## Table of ionisation energy, surface energy and electron affinity for films that contain cobalt

For 9 films that contain cobalt, the ionisation energy, surface energy and electron affinity were calculated at the PBEsol level using Quantum ESPRESSO. The results are collected in the following table.

```
crystal,crystal structure,film,ionisation energy (eV),surface energy (J/m²),electron affinity (eV)
NaCoF4(010),Cmmm,3.6 Å,6.74,0.2,6.628
MgCoF4(010),Cmmm,6.6 Å,5.34,0.6,5.147
CoF2(100),rutile,4.6 Å,5.63,0.7,5.473
Sr4CoCuN4(100),C2/m,18.6 Å,2.01,0.7,1.922
CoSbO4(110),Imma,4.2 Å,5.68,1.0,5.300
NbCoO4(110),C2/m,10.8 Å,5.69,1.0,5.518
Y2CoAgBi2(11-20),R3m,9.3 Å,3.70,1.1,3.587
YCoO3(11-20),R-3c,10.7 Å,5.20,1.3,5.042
AlCoO3(11-20),R-3,7.2 Å,5.89,2.2,5.833
```

The electron affinity ranges from 1.922 eV for Sr4CoCuN4(100) to 6.628 eV for NaCoF4(010). Crystals with a higher ionisation energy tend to have a larger electron affinity as well. Compare CoSbO4(110) and CoF2(100): the ionisation energy is 5.68 eV for CoSbO4(110) and 5.63 eV for CoF2(100), so CoSbO4(110) has the higher ionisation energy. Its electron affinity, however, is smaller: 5.300 eV against 5.473 eV. The mean electron affinity is 5.749 eV over the 3 crystals that contain fluorine and 4.534 eV over the rest.